For 8 crystals of space group C2/m, the effective electron mass, transverse speed of sound and minimum optical phonon frequency given below were calculated with PBEsol using VASP.

| crystal | electron mass (mₑ) | transverse speed of sound (km/s) | min. optical phonon at Γ (cm⁻¹) |
|---|---|---|---|
| ScAlCu2O4 | 0.66 | 3.5 | 92 |
| NaLiS2 | 0.53 | 3.1 | 118 |
| ScInCu2O4 | 0.50 | 2.6 | 60 |
| ScGaCu2O4 | 0.48 | 3.0 | 76 |
| GaIn2Cu3O6 | 0.47 | 2.6 | 57 |
| TaPb2BiO6 | 0.43 | 1.8 | -52 |
| Sr2Sb2S3O2 | 0.36 | 2.4 | 33 |
| ScGaIn4N6 | 0.10 | 3.6 | 64 |

Crystals with a higher transverse speed of sound mostly have a higher minimum optical phonon frequency as well. ScGaIn4N6 and NaLiS2 go against this tendency: ScGaIn4N6 has the higher transverse speed of sound (3.6 km/s against 3.1 km/s), yet its minimum optical phonon frequency, 64 cm⁻¹, is lower than that of NaLiS2, 118 cm⁻¹. A mean transverse speed of sound of 3.2 km/s holds for the 4 crystals that contain scandium, against 2.5 km/s for the rest.

In the table of phonon frequencies, a negative value stands for an imaginary frequency. An imaginary frequency means that the structure is not stable in this form.